# Table of mean nearest-neighbour distance and surface energy for films with (001) faces that contain silicon

This table gives mean nearest-neighbour distance and surface energy for 11 films with (001) faces that contain silicon. None of these values are measured. They come from PET-MAD-S 1.6 calculations carried out in UPET.

| crystal | crystal structure | film | mean nearest-neighbour distance (Å) | surface energy (J/m²) |
|---|---|---|---|---|
| TiTa2Si4Ge2(001) | C222 | 13.4 Å | 2.587 | 2.38 |
| Ta2VSi6(001) | C222 | 13.0 Å | 2.513 | 2.37 |
| Ta2NbSi6(001) | C222 | 6.6 Å | 2.561 | 2.37 |
| RuSi(001) | P2_13 | 7.1 Å | 2.417 | 2.34 |
| Ru2SiGe(001) | P2_1 | 9.5 Å | 2.395 | 2.34 |
| HfTa2Si6(001) | C222 | 19.9 Å | 2.574 | 2.28 |
| Ti2MoSi6(001) | C222 | 19.4 Å | 2.535 | 1.93 |
| Ti2WSi6(001) | C222 | 12.9 Å | 2.542 | 1.83 |
| PdSi(001) | Pnma | 6.2 Å | 2.412 | 1.59 |
| LaSi(001) | Pnma | 6.0 Å | 2.721 | 1.22 |
| SrPtSi(001) | P2_13 | 9.8 Å | 2.568 | 1.15 |

Of all the crystals listed, TiTa2Si4Ge2(001) has the highest surface energy, at 2.38 J/m². The lowest value belongs to SrPtSi(001), at 1.15 J/m². Knowing the surface energy of a crystal in this table tells you little about its mean nearest-neighbour distance.